The table lists the density and density of states near the Fermi level of 8 crystals that contain niobium, calculated with PBE in Quantum ESPRESSO 7.5.

```
crystal             density (g/cm³)  DOS within 0.2 eV of the Fermi level (states/eV per atom)
Ba2NbSnO6 (Pmm2)                6.4                                                        0.1
Nb3VN4 (P-6m2)                  7.7                                                        0.1
Ba2ZrNbO6 (P4/mmm)              6.3                                                        0.2
NbWMoSi6 (Imm2)                 7.1                                                        0.3
HfTa2Nb2C5 (R-3m)              11.4                                                        0.3
Nb3MoCN3 (Pmm2)                 8.2                                                        0.5
TaNb4C5 (P-6m2)                 8.8                                                        0.8
Nb3W (P4/mmm)                  11.0                                                        1.1
```

In terms of density, HfTa2Nb2C5 comes top with 11.4 g/cm³ and Ba2ZrNbO6 bottom with 6.3 g/cm³. The density of states near the Fermi level and the density tend to go up and down together across the table. Compare HfTa2Nb2C5 and TaNb4C5: the density is higher for HfTa2Nb2C5 (11.4 g/cm³ as opposed to 8.8 g/cm³), yet the density of states near the Fermi level of HfTa2Nb2C5 is lower, at 0.3 states/eV per atom against 0.8 states/eV per atom. Crystals that contain carbon, of which there are 3, have a mean density of 9.5 g/cm³. The rest average 7.7 g/cm³.